### Band gap and effective hole mass of crystals that contain scandium

Collected here are 9 crystals that contain scandium together with their band gap and effective hole mass, as calculated in VASP 6.6.1 with PBEsol. Before these calculations, the structures were relaxed with PBE, which is not the method used for the values themselves.

| crystal | structure | band gap (eV) | hole mass (mₑ) |
|---|---|---|---|
| Sc4InN5 | C2/m | 0.68 | 0.499 |
| ScAlP2 | R3m | 1.46 | 0.575 |
| YSc2Al2GaN6 | C2 | 1.13 | 0.644 |
| Y2Sc3AlN6 | C2 | 0.42 | 0.681 |
| La2ScAlO6 | P4/mmm | 2.82 | 0.754 |
| Y2ScAlN4 | P-42m | 0.83 | 1.268 |
| ScAlB2N4 | P-42m | 2.04 | 1.502 |
| ScZnInO4 | R3m | 1.67 | 1.955 |
| YScTa2O8 | C2 | 3.75 | 1.984 |

Crystals with a larger band gap tend to have a larger effective hole mass as well. Not every pair fits, however. Compared with Y2Sc3AlN6, ScAlP2 has the larger band gap, 1.46 eV against 0.42 eV, and still its effective hole mass of 0.575 mₑ is smaller than the 0.681 mₑ of Y2Sc3AlN6. At 3.75 eV, the band gap of YScTa2O8 is the largest in the table. At the other end stands Y2Sc3AlN6, whose band gap of 0.42 eV is the smallest. Among the crystals, 3 contain oxygen. Their band gap averages 2.75 eV, while that of the others averages 1.09 eV.